For each of 11 crystals that contain arsenic, the table shows the longitudinal speed of sound, estimated Vickers hardness, formation energy and transverse speed of sound. These are calculated values (PET-MAD-S 1.6, UPET).

```
crystal        structure  longitudinal speed of sound (km/s)  estimated Vickers hardness (GPa)  formation energy (eV/atom)  transverse speed of sound (km/s)
In7Sb2As4P           R3m                                 3.9                               3.6                     −0.3137                              2.08
Ga2InAsP2          I-4m2                                 5.0                               5.9                     −0.4274                              2.87
AlGaIn2Sb2As2      P-4m2                                 4.1                               4.1                     −0.3132                              2.29
Ga4Sb2AsP             Pm                                 4.6                               5.7                     −0.3230                              2.69
Ga7As6P               R3                                 4.8                               6.2                     −0.4520                              2.84
AlInSbAs            Pmm2                                 4.3                               3.9                     −0.3309                              2.31
Ga3In2As3N2           C2                                 5.0                               7.2                     −0.2759                              2.82
Ga3As2P             P3m1                                 5.0                               6.5                     −0.4617                              2.96
Ga5SbAsP3            R3m                                 5.1                               6.4                     −0.4041                              2.98
Al2AsP            P2_1/m                                 6.5                               5.8                     −0.3557                              3.62
Ga5As4P             Imm2                                 4.9                               6.3                     −0.4551                              2.88
```

Ga3In2As3N2 has the highest formation energy in the table, at −0.2759 eV/atom. Ga3As2P has the lowest formation energy, at −0.4617 eV/atom. Where the formation energy is higher, the transverse speed of sound is usually lower.

Al2AsP and Ga7As6P run the other way. The formation energy of Al2AsP, at −0.3557 eV/atom, is higher than the −0.4520 eV/atom of Ga7As6P, yet the transverse speed of sound of Al2AsP is higher, at 3.62 km/s against 2.84 km/s. In the table, 8 crystals contain phosphorus. Their mean formation energy is −0.3991 eV/atom, compared with −0.3067 eV/atom for the rest.